## Calculated formation energy and lattice parameter a of crystals of space group P-3m1 that contain nitrogen

The following table presents calculated values of the formation energy and lattice parameter a for 10 crystals of space group P-3m1 that contain nitrogen. The calculations were performed in VASP 6.6.1 with TPSS.

\begin{tabular}{lrr}
\hline
crystal & formation energy (eV/atom) & a (Å) \\
\hline
WMoN2 & -0.33 & 2.85 \\
CrMoN2 & -0.46 & 2.79 \\
ZrMoN2 & -0.90 & 2.96 \\
TaNb2CN2 & -0.91 & 3.13 \\
Nb2VCN2 & -0.91 & 3.08 \\
TiMoN2 & -1.05 & 2.86 \\
Hf2CN4 & -1.17 & 3.52 \\
Hf2TeN2 & -1.49 & 3.66 \\
Zr2NbN3 & -1.56 & 3.22 \\
Zr2TiN3 & -1.80 & 3.18 \\
\hline
\end{tabular}

The largest lattice parameter a in the table belongs to Hf2TeN2, at 3.66 Å, while the smallest is that of CrMoN2, at 2.79 Å. As a general tendency, rather than a rule, the crystals with a higher formation energy are those with a smaller lattice parameter a. Compared with Zr2TiN3, Hf2CN4 has the higher formation energy (-1.17 eV/atom against -1.80 eV/atom) and nevertheless the larger lattice parameter a (3.52 Å against 3.18 Å), contrary to the tendency. The 4 crystals that contain molybdenum have a mean lattice parameter a of 2.87 Å, against 3.30 Å for the remaining crystals.